**Films that contain nickel compared by net spin moment per atom and density of states near the Fermi level**

Using FLEUR MaX-R8.1, the net spin moment per atom and density of states near the Fermi level of 11 films that contain nickel were calculated with WC. The results are set out in the table below. All structures had first been relaxed with PBEsol, and the calculations were then done on them.

```
crystal	crystal structure	film	net moment per atom (μB)	DOS within 0.2 eV of the Fermi level (states/eV per atom)
Ni2AgAu(110)	–	8 Å, Au at the surface	0.19	1.41
NiCu4Ru2(001)	–	8 Å, Ru at the surface	0.19	1.34
VNi2Si3(111)	–	12 Å, V at the surface	0.25	0.60
NiPd(10-10)	–	9 Å, Ni at the surface	0.52	1.77
Ni5Pd3Pt2(110)	–	9 Å, Pt at the surface	0.54	1.63
CoNi3(0001)	P6_3/mmc	4.0 Å	0.93	1.53
MnNi2Sb(110)	Heusler	8.4 Å	1.02	0.65
FeNi(11-20)	R-3m	7.4 Å	1.68	1.05
Fe2NiPt(110)	Pmmm	4.2 Å	1.78	1.15
Fe2CoNi(100)	Pmma	3.5 Å	2.04	1.43
Fe3Ni(111)	Cu3Au type	4.0 Å	2.22	1.16
```

The density of states near the Fermi level ranges from 0.60 states/eV per atom for VNi2Si3(111) to 1.77 states/eV per atom for NiPd(10-10). There is no obvious connection here between density of states near the Fermi level and net spin moment per atom. The density of states near the Fermi level of Ni2AgAu(110) (1.41 states/eV per atom) is close to that of Fe2CoNi(100) (1.43 states/eV per atom). Their net spin moment per atom, however, differs clearly: 0.19 μB against 2.04 μB.